Here we look at 9 crystals of space group P-3m1. Their maximum zone-centre phonon frequency without LO shift and mean nearest-neighbour distance were calculated with SevenNet-l3i5, using SevenNet, and are collected in the table.

| crystal | max. phonon at Γ, no LO shift (cm⁻¹) | mean nearest-neighbour distance (Å) |
|---|---|---|
| Sn2PbSe3 | 153.0 | 3.05 |
| GePb2S3 | 244.7 | 2.89 |
| Ag3Bi2SbO6 | 361.9 | 2.46 |
| Ca2ZrVS6 | 389.7 | 2.49 |
| CaMg2N2 | 489.6 | 2.23 |
| Sc2InN3 | 618.9 | 2.28 |
| TaMo2C2N | 628.2 | 2.18 |
| Nb2Pb4O9 | 799.6 | 2.15 |
| LaYCo2O6 | 801.6 | 1.99 |

Crystals with a higher maximum zone-centre phonon frequency without LO shift mostly have a smaller mean nearest-neighbour distance. A case that runs against it is Ca2ZrVS6, whose maximum zone-centre phonon frequency without LO shift of 389.7 cm⁻¹ exceeds the 361.9 cm⁻¹ of Ag3Bi2SbO6, while its mean nearest-neighbour distance of 2.49 Å is larger than the value for Ag3Bi2SbO6, 2.46 Å. A mean maximum zone-centre phonon frequency without LO shift of 654.4 cm⁻¹ is found for the 3 crystals that contain oxygen, and one of 420.7 cm⁻¹ for the rest. Looking down the maximum zone-centre phonon frequency without LO shift column, the largest value belongs to LaYCo2O6 (801.6 cm⁻¹) and the smallest to Sn2PbSe3 (153.0 cm⁻¹).